Crystals that contain hafnium, with density and mean nearest-neighbour distance

Listed: density and mean nearest-neighbour distance of 16 crystals that contain hafnium, computed with PET-OMat-S in UPET. Mean atomic masses are taken from the formulas, not from the calculations.

| crystal | structure | density (g/cm³) | mean atomic mass (u) | mean nearest-neighbour distance (Å) |
|---|---|---|---|---|
| Hf2WSiO8 | Imm2 | 8.492 | 58.1 | 1.9225 |
| Li8HfO6 | R-3 | 4.069 | 22.0 | 1.9414 |
| Hf3Sn3N8 | R3 | 7.612 | 71.7 | 2.0571 |
| Hf3VO8 | Pmmm | 9.424 | 59.5 | 2.1423 |
| Hf3CrN4 | P4/mmm | 11.992 | 80.4 | 2.1591 |
| Hf2NbCN2 | I4mm | 11.550 | 81.7 | 2.2372 |
| Ca2Hf2S3O3 | Fmm2 | 5.397 | 58.1 | 2.2617 |
| ZrHfN2 | R-3m | 10.381 | 74.4 | 2.2654 |
| Zr4HfN5 | I4/m | 8.460 | 61.3 | 2.2708 |
| Zr2Hf2C3N | R-3m | 9.701 | 73.7 | 2.2973 |
| Hf2TiSi4Ge | Pm | 7.252 | 73.7 | 2.5127 |
| HfNbSi4 | Amm2 | 6.752 | 64.0 | 2.5512 |
| Hf3TiSi8 | C222 | 7.089 | 67.3 | 2.6049 |
| HfNbNi2 | P4/mmm | 10.566 | 97.2 | 2.6905 |
| Hf2NiRu | Immm | 12.922 | 129.2 | 2.7561 |
| HfCu | CsCl type | 11.887 | 121.0 | 2.8004 |

- Where the mean atomic mass is higher, the density is usually higher as well.
- Compare Hf2TiSi4Ge (mean atomic mass 73.7 u, density 7.252 g/cm³) with Hf3VO8 (mean atomic mass 59.5 u, density 9.424 g/cm³). Hf2TiSi4Ge has the higher mean atomic mass, yet the lower density.
- Hf2TiSi4Ge has the heavier atoms but is still less dense than Hf3VO8. Its atoms take up more room (16.88 Å³ against 10.49 Å³ per atom), and density is mean atomic mass over volume per atom. That explains the difference.
- The highest density is found for Hf2NiRu (12.922 g/cm³), the lowest for Li8HfO6 (4.069 g/cm³).